Using SevenNet with SevenNet-l3i5, the mean nearest-neighbour distance and surface energy were calculated for 7 films with (100) faces, and the results are gathered in the table.

```json
[
  {"crystal": "TiSi(100)", "crystal structure": "Cmmm", "film": "9.1 Å", "mean nearest-neighbour distance (Å)": 2.631, "surface energy (J/m²)": 1.4},
  {"crystal": "CaAg2P2(100)", "crystal structure": "I4/mmm", "film": "6.3 Å", "mean nearest-neighbour distance (Å)": 2.504, "surface energy (J/m²)": 0.6},
  {"crystal": "NiPtGe2(100)", "crystal structure": "Pmn2_1", "film": "3.6 Å", "mean nearest-neighbour distance (Å)": 2.474, "surface energy (J/m²)": 0.7},
  {"crystal": "Cu2GeSe3(100)", "crystal structure": "Imm2", "film": "8.0 Å", "mean nearest-neighbour distance (Å)": 2.386, "surface energy (J/m²)": 0.3},
  {"crystal": "YFe2Si2(100)", "crystal structure": "I4/mmm", "film": "3.9 Å", "mean nearest-neighbour distance (Å)": 2.327, "surface energy (J/m²)": 1.9},
  {"crystal": "NiSi(100)", "crystal structure": "Pnma", "film": "7.8 Å", "mean nearest-neighbour distance (Å)": 2.298, "surface energy (J/m²)": 1.9},
  {"crystal": "LaNbSi2O8(100)", "crystal structure": "I-4m2", "film": "7.0 Å", "mean nearest-neighbour distance (Å)": 1.743, "surface energy (J/m²)": 0.4}
]
```

Within this table, the surface energy and the mean nearest-neighbour distance show no clear relation to each other. Among these crystals, TiSi(100) has the largest mean nearest-neighbour distance at 2.631 Å, while LaNbSi2O8(100) has the smallest at 1.743 Å.